### Maximum atomic spin moment and gap between filled and empty levels in a set of point defects in crystals that contain nitrogen

The table below lists the maximum atomic spin moment and gap between filled and empty levels of 9 point defects in crystals that contain nitrogen, all calculated with mBJ in VASP 6.6.1. We took the crystal structures as relaxed beforehand with r2SCAN.

```
crystal   crystal structure                                     defect  max. spin moment of an atom (μB)  gap between filled and empty levels (eV)
Al5InN6                  Cm  N vacancy (site 3 of 6), cell of 35 atoms                             0.093                                       0.8
Sn3N4                 Fd-3m                 Ga-doped, cell of 28 atoms                             0.129                                       0.0
Al3B5N8                  Cm                 Ge-doped, cell of 32 atoms                             0.213                                       0.9
Hf2N2O                 C2/m                                    8.33% C                             0.300                                       1.6
Al5GaN6                  R3                                    16.7% C                             0.343                                       0.9
ScInN2                 R-3m               In vacancy, cell of 27 atoms                             0.382                                       0.0
BN                 wurtzite                N vacancy, cell of 47 atoms                             0.433                                       1.5
Si3Ge3N8                 R3                 Ga-doped, cell of 28 atoms                             0.460                                       0.1
InAlN2                 P3m1               Al vacancy, cell of 35 atoms                             0.537                                       0.4
```

The gap between filled and empty levels does not follow the maximum atomic spin moment in any obvious direction for this set.